Films that contain oxygen: calculated band gap, ionisation energy and electron affinity

Below are band gap, ionisation energy and electron affinity for 17 films that contain oxygen. All numbers come from HSE06@PBE calculations run in GPAW 26.7.0. Structures used here were first relaxed at the PBE level.

| crystal | crystal structure | film | band gap (eV) | ionisation energy (eV) | electron affinity (eV) |
|---|---|---|---|---|---|
| CaO(001) | rock salt | 19.4 Å | 4.333 | 5.340 | 1.0 |
| SrO(001) | rock salt | 10.4 Å | 3.767 | 4.830 | 1.1 |
| Y2HfO5(001) | Cmcm | 5.4 Å | 3.988 | 5.261 | 1.3 |
| Al2O3(0001) | R-3c | 8.7 Å | 6.370 | 7.853 | 1.5 |
| HfO2(100) | P4_2/nmc | 9.0 Å | 4.760 | 6.248 | 1.5 |
| PbCO3(001) | Pnma | 12.8 Å | 5.005 | 7.322 | 2.3 |
| Mg3ZnO4(11-20) | P3m1 | 6.6 Å | 4.042 | 6.966 | 2.9 |
| Ta2O5(110) | Cmmm | 7.4 Å | 4.629 | 7.920 | 3.3 |
| Li3Al2GaO6(10-10) | P31m | 13.9 Å | 3.469 | 7.191 | 3.7 |
| LiInO2(001) | I4_1/amd | 7.1 Å | 2.314 | 6.560 | 4.2 |
| SiO2(010) | Cc | 13.2 Å | 3.500 | 7.896 | 4.4 |
| TaNO(001) | P2_1/c | 7.7 Å | 3.170 | 7.569 | 4.4 |
| AlGaO3(11-20) | R3c | 4.9 Å | 3.525 | 8.132 | 4.6 |
| ZnSnO3(100) | C2/m | 10.4 Å | 3.263 | 8.192 | 4.9 |
| HgAs2O6(11-20) | P-31m | 9.9 Å | 3.160 | 8.224 | 5.1 |
| GeSnO4(001) | P2_1/c | 10.3 Å | 2.685 | 8.622 | 5.9 |
| Ag2O3(010) | Fdd2 | 13.0 Å | 1.195 | 7.873 | 6.7 |

In general, the band gap falls as the electron affinity rises, with a few departures. Compare PbCO3(001) with SrO(001). The electron affinity of PbCO3(001) is 2.3 eV, that of SrO(001) 1.1 eV, and yet the band gap of PbCO3(001) (5.005 eV) is larger than that of SrO(001) (3.767 eV). Compare ZnSnO3(100) with LiInO2(001) as well. The electron affinity of ZnSnO3(100) is larger (4.9 eV vs 4.2 eV), while the band gap of ZnSnO3(100) is larger (3.263 eV vs 2.314 eV). Of all entries, Al2O3(0001) has the largest band gap (6.370 eV) and Ag2O3(010) the smallest (1.195 eV).